Calculated effective electron mass, effective hole mass and band gap for crystals that contain sulfur

We calculated effective electron mass, effective hole mass and band gap for 8 crystals that contain sulfur. The method was LDA, and the program was CP2K. These calculations start from structures already relaxed with PBE+D3(BJ).

```
crystal        structure  electron mass (mₑ)  hole mass (mₑ)  band gap (eV)
In2SeS             P-3m1                 0.1             0.1          0.308
Ga6In6TeSe9S2       P31m                 0.1             0.1          0.322
Ga3Se2S               Cm                 0.1             0.2          0.713
GaInS2            P6_3mc                 0.1             0.2          0.704
Ga3InSeS3           P3m1                 0.1             0.3          0.830
ScHS2             Cmc2_1                 0.7             0.5          0.949
SbSI                Pnma                 0.3             0.6          1.425
SiSn3S8             C2/m                 0.4             0.6          0.859
```

The effective hole mass and the band gap tend to rise together. One exception involves SiSn3S8 and ScHS2. Of the two, SiSn3S8 has the larger effective hole mass, 0.6 mₑ to 0.5 mₑ. Its band gap, at 0.859 eV, is smaller than the 0.949 eV of ScHS2.

The band gaps here come from LDA. They are usually smaller than measured values.